The table lists the bulk modulus and elastic constant C11 of 9 crystals that contain vanadium, calculated with MACE-MPA-0 in MACE 0.3.16. The mean atomic mass followed from the formula and was not part of the calculated results.

```
crystal               mean atomic mass (u)  bulk modulus (GPa)  C11 (GPa)
Ta2V2CN3 (P3m1)                         65               262.3     532.10
VRh3 (Cu3Au type)                       90               260.7     410.77
Ta3VC2 (P6_3/mmc)                      103               257.2     398.88
NbVC (P3m1)                             52               228.2     375.21
VNiSi (half-Heusler)                    46               167.6     228.79
TaVB2 (P-6m2)                           63               167.5     202.82
TaVGe2 (R-3m)                           94               135.1     220.09
Mg4VN4 (P-43m)                          23               127.7     248.52
Sc6VTe2 (P-62m)                         64                61.2      89.01
```

A higher elastic constant C11 generally went together with a higher bulk modulus. One exception was Mg4VN4: its elastic constant C11 was higher than that of TaVB2 (248.52 GPa against 202.82 GPa), yet its bulk modulus was lower (127.7 GPa against 167.5 GPa).